### Crystals of space group P3m1 that contain sulfur: calculated lattice parameter a, density, band gap and formation energy

The values below are lattice parameter a, density, band gap and formation energy of 7 crystals of space group P3m1 that contain sulfur, computed with r2SCAN+D4 as implemented in the unnamed plane-wave code.

```
crystal     a (Å)  density (g/cm³)  band gap (eV)  formation energy (eV/atom)
Al4Se3S     3.700            3.219          1.641                      −0.874
In4Se3S     3.990            5.211          0.922                      −0.686
Al4TeSe2S   3.788            3.420          1.074                      −0.742
Li2Ga2Se3S  3.723            4.389          0.000                      −0.643
Ga2Ag2Se3S  4.211            5.434          0.000                      −0.121
Ga4Se3S     3.714            4.768          1.571                      −0.711
Ga2Au2Se3S  4.179            6.877          0.000                      −0.171
```

The lattice parameter a ranges from 3.700 Å for Al4Se3S to 4.211 Å for Ga2Ag2Se3S. The lattice parameter a generally follows the formation energy: a higher formation energy mostly comes with a larger lattice parameter a. Against this tendency, Li2Ga2Se3S combines a higher formation energy than In4Se3S (−0.643 eV/atom against −0.686 eV/atom) with a lattice parameter a that is smaller (3.723 Å against 3.990 Å). Replacing one element by the next in its group raises the lattice parameter a at each step: Al4Se3S 3.700 Å, Ga4Se3S 3.714 Å, In4Se3S 3.990 Å.